Using UPET with PET-OMat-S, the elastic constant C33, volume per atom and elastic constant C12 were calculated for 11 crystals that contain nickel, and the results are collected below.

```
crystal     structure  C33 (GPa)  volume per atom (Å³)  C12 (GPa)
EuGaNi2Si        I4mm        116                  16.6         46
Co2NiPdAs2      P-62m        158                  13.2        195
Al3Ni4Cu       P4/mmm        164                  11.8        139
Ni3RuSn4           R3        164                  16.7         97
Mn3Fe3Ni4      P4/mmm        206                  11.2        -29
CoNiPd2Ge2      P-6m2        209                  13.5        153
MnFe2CoNi8     P4/mmm        240                  11.1        131
TaFeNiPt         P4mm        251                  14.1        109
MnCo8Ni          P3m1        295                  10.8         85
Fe4Ni3           R-3m        335                  11.3        157
Al2Ni3P          R-3m        340                  12.1        120
```

In terms of elastic constant C12, Co2NiPdAs2 (195 GPa) and Mn3Fe3Ni4 (-29 GPa) mark the two ends of the range. For these crystals, elastic constant C12 and elastic constant C33 vary largely independently of one another. Of the crystals listed, 3 contain manganese. Their mean elastic constant C12 is 62 GPa, while that of the others is 127 GPa.